### Table of elastic constant C33 and shear modulus for crystals of two elements

For 6 crystals of two elements we computed the elastic constant C33 and shear modulus at the optPBE-vdW level in VASP 6.6.1. The results are given in the following table.

| crystal | C33 (GPa) | shear modulus (GPa) |
|---|---|---|
| CO2 (P4_2/mnm) | 14 | 3.5 |
| MnIn2 (P4/mmm) | 147 | 36.0 |
| Ge3C (P-4m2) | 162 | 62.4 |
| MnGa2 (P4/mmm) | 264 | 60.5 |
| Mn2Al (I4/mmm) | 271 | 124.6 |
| MnAl2 (P4/mmm) | 287 | 71.0 |

There is a tendency for a higher shear modulus to come with a higher elastic constant C33, with some exceptions. One exception is Ge3C compared with MnGa2: Ge3C has the higher shear modulus of the two (62.4 GPa against 60.5 GPa), yet its elastic constant C33 is lower (162 GPa against 264 GPa). For the series MnAl2 287 GPa, MnGa2 264 GPa, MnIn2 147 GPa, replacing the element with the next one down the group lowers the elastic constant C33 every time.